## Point defects in crystals that contain rhodium: defect formation energy and density of states near the Fermi level

Below you will find 9 point defects in crystals that contain rhodium. Their defect formation energy and density of states near the Fermi level were computed with PBE in the unnamed code.

```
crystal,crystal structure,defect,defect formation energy (eV),DOS within 0.4 eV of the Fermi level (states/eV per atom)
RhIr3O8,P2/m,"N interstitial, cell of 25 atoms",3.95,0.462
LaRh3B2,P6/mmm,"La vacancy, cell of 35 atoms",2.57,0.414
CaRh2,cubic Laves,"Rh vacancy, cell of 23 atoms",0.75,0.965
LaLuRh6B4,P6/mmm,"B vacancy (site 2 of 2), cell of 35 atoms",0.69,0.402
Li2Ga4PtRh,R-3m,"Li vacancy, cell of 31 atoms",0.61,0.355
RhRu3,P-6m2,"Ru-on-Rh antisite, cell of 36 atoms",-0.05,0.920
Pd2Rh,CdI2 type,"Rh-on-Pd antisite, cell of 27 atoms",-0.09,1.768
LiRh2Si2,P4/mbm,"Li-on-Si antisite, cell of 30 atoms",-0.20,0.253
PtRh,P4/mmm,"B interstitial, cell of 33 atoms",-0.32,1.569
```

In this table there is no clear relation between density of states near the Fermi level and defect formation energy. The defect energies are for neutral defects, with atoms exchanged with the pure elements.